Calculated elastic constant C11, minimum direct gap and volume per atom of crystals that contain aluminium

For 6 crystals that contain aluminium, the elastic constant C11, minimum direct gap and volume per atom were calculated with r2SCAN+D3(BJ) using VASP and are given below.

| crystal | structure | C11 (GPa) | minimum direct gap (eV) | volume per atom (Å³) |
|---|---|---|---|---|
| AlGePS | P3m1 | 143 | 2.17 | 21.781 |
| AlP | Pa-3 | 166 | 1.55 | 18.581 |
| InAlSb2 | P3m1 | 91 | 0.93 | 31.764 |
| AlSb | wurtzite | 105 | 1.42 | 29.129 |
| AlSb | Pa-3 | 105 | 0.33 | 26.594 |
| AlAs | Pa-3 | 142 | 0.82 | 20.799 |

With 166 GPa, the elastic constant C11 of AlP is the highest in the table. That of InAlSb2, 91 GPa, is the lowest. As a rule, crystals whose elastic constant C11 is higher have a smaller volume per atom. The tendency is not followed by AlGePS and AlAs. Although the elastic constant C11 of AlGePS is higher (143 GPa against 142 GPa), its volume per atom is larger than that of AlAs (21.781 Å³ against 20.799 Å³).